Crystals of the Cu3Au type: maximum zone-centre phonon frequency without LO shift, volume per atom and minimum optical phonon frequency

The table below lists the maximum zone-centre phonon frequency without LO shift, volume per atom and minimum optical phonon frequency of 12 crystals of the Cu3Au type, calculated with MACE-MPA-0 in MACE 0.3.16.

\begin{tabular}{lrrr}
\hline
crystal & max. phonon at Γ, no LO shift (cm⁻¹) & volume per atom (Å³) & min. optical phonon at Γ (cm⁻¹) \\
\hline
NbAg3 & 146.0 & 18.50 & 86.8 \\
Li3Ti & 338.2 & 18.03 & 164.0 \\
ZrAl3 & 321.1 & 17.15 & 195.6 \\
Ti3Al & 224.0 & 16.63 & 203.3 \\
Ta3Ni & 121.8 & 15.87 & 64.4 \\
Pd3Ru & 188.5 & 14.90 & 118.3 \\
CrAl3 & 300.6 & 14.74 & 174.2 \\
Ir3W & 160.7 & 14.67 & 106.1 \\
VIr3 & 184.1 & 14.15 & 112.1 \\
Cu3Ag & 206.9 & 13.58 & 117.3 \\
Cu3Pd & 226.2 & 12.92 & 138.2 \\
CoNi3 & 261.5 & 10.95 & 188.1 \\
\hline
\end{tabular}

No clear connection between the volume per atom and the minimum optical phonon frequency can be seen among these crystals. Among these crystals, NbAg3 has the largest volume per atom, at 18.50 Å³, and CoNi3 the smallest, at 10.95 Å³. Although their volumes per atom are close (14.74 Å³ for CrAl3, 14.67 Å³ for Ir3W), the minimum optical phonon frequencies of CrAl3 and Ir3W differ clearly: 174.2 cm⁻¹ against 106.1 cm⁻¹.